Calculated Fermi velocity, density and volume per atom of crystals of space group I4/mmm that contain silver

Values of Fermi velocity, density and volume per atom are given for 7 crystals of space group I4/mmm that contain silver. They were obtained from r2SCAN calculations run in VASP. The column of mean atomic mass is obtained directly from the composition.

| crystal | mean atomic mass (u) | mean Fermi velocity (×10⁵ m/s) | density (g/cm³) | volume per atom (Å³) |
|---|---|---|---|---|
| Hf2Ag | 154.95 | 5.02 | 12.6 | 20.34 |
| LuAg2 | 130.24 | 6.95 | 10.7 | 20.12 |
| AgTe2Se | 110.51 | 8.11 | 7.1 | 25.89 |
| Cu2AgPt | 107.51 | 9.34 | 12.9 | 13.86 |
| CaAg3 | 90.92 | 9.19 | 7.4 | 20.39 |
| LiAg3 | 82.64 | 11.24 | 8.3 | 16.55 |
| AlAg2 | 80.91 | 12.74 | 8.2 | 16.32 |

Crystals with a higher mean atomic mass tend to have a lower Fermi velocity. The trend does not hold for Cu2AgPt relative to CaAg3: mean atomic mass 107.51 u against 90.92 u, Fermi velocity 9.34 ×10⁵ m/s against 9.19 ×10⁵ m/s. The crystal with the higher mean atomic mass thus has the higher Fermi velocity.